### Point defects in crystals that contain arsenic: maximum gap near the Fermi level, change in volume per atom and distance to the site's neighbours

We calculated the maximum gap near the Fermi level, change in volume per atom and distance to the site's neighbours of 8 point defects in crystals that contain arsenic with rVV10. The runs were done in the unnamed plane-wave code. The table shows the results.

```
crystal,crystal structure,defect,max. gap near the Fermi level (eV),change in volume (%),mean distance to neighbours (Å)
Ge2As2Te5,P-3m1,12.5% Sb,0.24,1.089,3.10
GeAs2Te4,R-3m,"Cl-doped, cell of 28 atoms",0.27,0.462,3.09
SbAs3Te6,P2_1/m,"P-doped, cell of 40 atoms",0.25,-0.277,2.85
AsS2,P2_1,3.12% Te,0.95,1.385,2.67
As2Te3,P-1,"P-doped, cell of 50 atoms",0.35,-0.250,2.63
Sn2AsPCl2,Pm,12.5% S,1.17,0.257,2.59
As2S3,C2/m,"C-doped, cell of 30 atoms",0.80,0.303,2.45
BiSbAs2O8,Pm,"Si-doped, cell of 36 atoms",2.83,-1.921,1.65
```

Crystals with a larger distance to the site's neighbours mostly have a smaller maximum gap near the Fermi level. Compare Cl-doped GeAs2Te4 and P-doped SbAs3Te6. Cl-doped GeAs2Te4 has a larger distance to the site's neighbours, 3.09 Å against 2.85 Å. Yet its maximum gap near the Fermi level is larger, 0.27 eV against 0.25 eV.

Among the crystals, 4 contain tellurium. On average, their distance to the site's neighbours is 2.92 Å. The remaining crystals average 2.34 Å. The distance to the site's neighbours is largest for Ge2As2Te5 with 12.5% Sb (3.10 Å) and smallest for Si-doped BiSbAs2O8 (1.65 Å).